**Crystals of space group P4/nmm: density and volume per atom**

What follows is a table of density and volume per atom for 16 crystals of space group P4/nmm, computed with SevenNet-l3i5+D3(BJ) in SevenNet. The mean atomic mass is not a result of the calculations. It follows directly from the formula.

```
crystal     mean atomic mass (u)  density (g/cm³)  volume per atom (Å³)
LiHO                         8.0            1.585                   8.4
LiBeP                       15.6            2.094                  12.4
Na2InH4O4F                  20.7            2.766                  12.4
RbKO                        46.9            3.205                  24.3
CaHBr                       40.3            3.493                  19.2
NaZnP                       39.8            3.653                  18.1
NbPO5                       29.1            3.893                  12.4
YClO                        46.8            4.634                  16.8
RbTlO                      101.9            5.307                  31.9
BaZnAsF                     74.2            5.751                  21.4
ZnSnO2                      54.0            5.978                  15.0
GdBrO                       84.4            6.951                  20.2
BaTiSnPbO6                  60.7            7.549                  13.4
BiClO                       86.8            7.761                  18.6
BaHgAsF                    108.0            7.802                  23.0
BiBrO                      101.6            8.171                  20.7
```

The mean atomic mass and the density mostly move together in this table, with a higher mean atomic mass usually meaning a higher density. An example that does not fit is RbTlO, whose mean atomic mass of 101.9 u is higher than the 60.7 u of BaTiSnPbO6, while its density, at 5.307 g/cm³, is lower than the 7.549 g/cm³ of BaTiSnPbO6. RbTlO has the heavier atoms, yet it is the less dense of the two. That is because its volume per atom is larger: 31.9 Å³ for RbTlO compared with 13.4 Å³ for BaTiSnPbO6. Since density is mean atomic mass divided by volume per atom, this is enough to account for it. The density ranges from 1.585 g/cm³ for LiHO up to 8.171 g/cm³ for BiBrO.